I ran HSE06 calculations in VASP for 8 crystals with the half-Heusler structure, and the table gives the resulting minimum direct gaps. The geometries came from an earlier relaxation with PBEsol. The mean atomic mass did not need a calculation and simply followed from the chemical formula.

| crystal | minimum direct gap (eV) | mean atomic mass (u) |
|---|---|---|
| HfPdPb | 1.7 | 164.0 |
| HfPdSn | 1.8 | 134.5 |
| ZrPtGe | 2.5 | 119.6 |
| TaFeSb | 2.5 | 119.5 |
| HfPdGe | 2.0 | 119.2 |
| ZrPtSi | 2.5 | 104.8 |
| HfPdSi | 2.0 | 104.3 |
| LiInSi | 1.3 | 49.9 |

I could not see any clear link between the mean atomic mass and the minimum direct gap in these results.